Table of mean nearest-neighbour distance, electron affinity and minimum direct gap for films with (11-20) faces that contain antimony

Here we look at 16 films with (11-20) faces that contain antimony. The table shows their mean nearest-neighbour distance, electron affinity and minimum direct gap. We calculated these values with PBEsol, using VASP 6.6.1.

| crystal | crystal structure | film | mean nearest-neighbour distance (Å) | electron affinity (eV) | minimum direct gap (eV) |
|---|---|---|---|---|---|
| AlInSbP(11-20) | R3m | 8.4 Å | 2.501 | 4.10 | 1.011 |
| InBSbP(11-20) | P3m1 | 3.9 Å | 2.111 | 4.32 | 0.912 |
| In5Sb3As2(11-20) | R3m | 6.7 Å | 2.727 | 4.50 | 0.499 |
| Al4Ga2Bi3Sb3(11-20) | – | 9 Å, Bi at the surface | 2.670 | 3.88 | 0.955 |
| Al2SbP(11-20) | P3m1 | 10.2 Å | 2.422 | 4.07 | 1.093 |
| GaAlSb2(11-20) | R3m | 8.7 Å | 2.648 | 4.13 | 0.962 |
| In3SbP2(11-20) | P3m1 | 8.6 Å | 2.575 | 3.93 | 1.002 |
| AlIn2Sb2P(11-20) | P3m1 | 8.7 Å | 2.598 | 4.03 | 1.110 |
| Ga2In2Sb3As(11-20) | – | 9 Å, As at the surface | 2.590 | 3.90 | 1.056 |
| AlIn2Sb2N(11-20) | P3m1 | 4.1 Å | 2.316 | 3.68 | 1.581 |
| Ga5In3Sb2N10(11-20) | – | 8 Å, Sb at the surface | 1.955 | 3.69 | 1.342 |
| Al2Ga4SbAsP4(11-20) | – | 8 Å, As at the surface | 2.381 | 4.26 | 1.192 |
| In2SbAs(11-20) | R3m | 4.4 Å | 2.647 | 3.71 | 1.482 |
| Al2GaSb3(11-20) | P3m1 | 4.3 Å | 2.617 | 3.78 | 1.347 |
| Mg5Si5Sb2As8(11-20) | – | 10 Å, Sb at the surface | 2.400 | 4.33 | 0.341 |
| BaTaSbO6(11-20) | P312 | 5.4 Å | 1.979 | 3.83 | 2.520 |

Which crystal has the largest minimum direct gap? The answer is BaTaSbO6(11-20), with 2.520 eV. The smallest minimum direct gap is found for Mg5Si5Sb2As8(11-20), with 0.341 eV. There is a tendency in the table. Crystals with a larger minimum direct gap generally show a smaller electron affinity. It holds for most crystals, but not necessarily for all. The trend has exceptions, and Al2Ga4SbAsP4(11-20) and Al4Ga2Bi3Sb3(11-20) are one example. Al2Ga4SbAsP4(11-20) has a larger minimum direct gap than Al4Ga2Bi3Sb3(11-20) (1.192 eV versus 0.955 eV). Still, the electron affinity of Al2Ga4SbAsP4(11-20) is larger (4.26 eV versus 3.88 eV).